We calculated the minimum direct gaps of 8 crystals that contain titanium. The method was r2SCAN+SOC, and the program was VASP 6.6.1. The structures used here come from an earlier relaxation with r2SCAN. The mean atomic mass needs no calculation. The formula fixes it.

| crystal | structure | mean atomic mass (u) | minimum direct gap (eV) |
|---|---|---|---|
| MgTiN2 | P3m1 | 25.0 | 2.11 |
| TiO2 | fluorite | 26.6 | 2.24 |
| TiO2 | Pbcn | 26.6 | 3.04 |
| TiSnF6 | Fm-3m | 35.1 | 2.73 |
| BaTiO3 | cubic perovskite | 46.6 | 2.24 |
| TiFe2Si | Heusler | 46.9 | 0.80 |
| TiPt2SnS8 | C2/m | 67.8 | 0.95 |
| TiMnAlPt | F-43m | 81.2 | 0.67 |

The minimum direct gap is largest for TiO2 (Pbcn) (3.04 eV) and smallest for TiMnAlPt (0.67 eV). The table shows a trend. When the mean atomic mass is higher, the minimum direct gap is mostly smaller. Among the departures from this tendency is TiSnF6. Its mean atomic mass of 35.1 u exceeds the 25.0 u of MgTiN2, whereas its minimum direct gap (2.73 eV) is larger than the 2.11 eV found for MgTiN2.